Band gap and mean nearest-neighbour distance of crystals of space group I-4m2 from calculation

We calculated the band gap and mean nearest-neighbour distance of 10 crystals of space group I-4m2 with PBE+D3(BJ), using GPAW 26.7.0, and collect the results in the table below. The column for the mean atomic mass contains values derived from the chemical formulae, not from the calculations.

| crystal | mean atomic mass (u) | band gap (eV) | mean nearest-neighbour distance (Å) |
|---|---|---|---|
| Ga2InAs3 | 79.8 | 0.0 | 2.51 |
| Ga3BiAs2 | 94.7 | 0.0 | 2.54 |
| SiSn2O2 | 59.5 | 0.0 | 2.17 |
| BeHg2SeS2 | 92.2 | 0.2 | 2.38 |
| Hg2PbSeS2 | 125.2 | 0.6 | 2.65 |
| AlGa2As3 | 65.2 | 0.9 | 2.46 |
| Al3SbAs2 | 58.8 | 1.2 | 2.50 |
| Al2GaAs3 | 58.1 | 1.3 | 2.46 |
| Si2CO2 | 20.0 | 2.7 | 1.73 |
| Al2GaN3 | 27.6 | 3.1 | 1.91 |

The mean nearest-neighbour distance and the mean atomic mass are positively correlated: where the mean nearest-neighbour distance is larger, the mean atomic mass is usually higher too. For Al3SbAs2 and BeHg2SeS2 the trend is reversed: Al3SbAs2 has the larger mean nearest-neighbour distance of the two (2.50 Å against 2.38 Å), while its mean atomic mass is lower (58.8 u against 92.2 u). With a mean nearest-neighbour distance of 2.65 Å, Hg2PbSeS2 stands at the upper end of the range, while Si2CO2, at 1.73 Å, marks the lower end.